The minimum optical phonon frequency, effective electron mass, electronic permittivity and effective hole mass of crystals with the fluorite structure, calculated

The table gives minimum optical phonon frequency, effective electron mass, electronic permittivity and effective hole mass for 6 crystals with the fluorite structure, calculated with PBE in VASP.

```
crystal	min. optical phonon at Γ (cm⁻¹)	electron mass (mₑ)	electronic relative permittivity	hole mass (mₑ)
HfO2	225	0.8	5.2	0.72
ZrO2	220	0.8	5.8	0.71
TiO2	-85	0.7	10.1	0.57
CaF2	234	0.6	2.3	2.01
MgF2	234	0.5	2.1	2.03
BaCl2	117	0.4	2.9	1.26
```

As a rule, though with exceptions, a crystal with a higher minimum optical phonon frequency here also has a larger effective hole mass. One exception: HfO2 has a higher minimum optical phonon frequency than BaCl2, 225 cm⁻¹ against 117 cm⁻¹, but a smaller effective hole mass, 0.72 mₑ against 1.26 mₑ.

Any negative value among the phonon frequencies marks an imaginary mode, and so an unstable structure in this form.